This table covers 8 crystals of space group P3. Their band gap and lattice parameter a come from PBE calculations run in the unnamed code.

| crystal | band gap (eV) | a (Å) |
|---|---|---|
| Si3GeO8 | 4.5 | 5.12 |
| SiGe3O8 | 3.5 | 5.17 |
| K4TaSbO6 | 3.1 | 6.13 |
| K4NbSbO6 | 2.8 | 6.16 |
| K4VSbO6 | 1.8 | 6.17 |
| Ta3Nb2VN6 | 0.0 | 5.19 |
| La3Ga2TlPb3 | 0.0 | 8.11 |
| Ti3Ir3SiGe2 | 0.0 | 6.39 |

The band gap increases step by step along K4VSbO6 1.8 eV, K4NbSbO6 2.8 eV, K4TaSbO6 3.1 eV, where only one element changes down a group. As the lattice parameter a increases, the band gap mostly decreases. Compare K4NbSbO6 with Ta3Nb2VN6: the lattice parameter a is 6.16 Å against 5.19 Å, while the band gap is 2.8 eV against 0.0 eV, so K4NbSbO6 has the larger band gap despite the larger lattice parameter a. Of the crystals listed, 5 contain oxygen. Their mean band gap is 3.1 eV, while that of the others is 0.0 eV.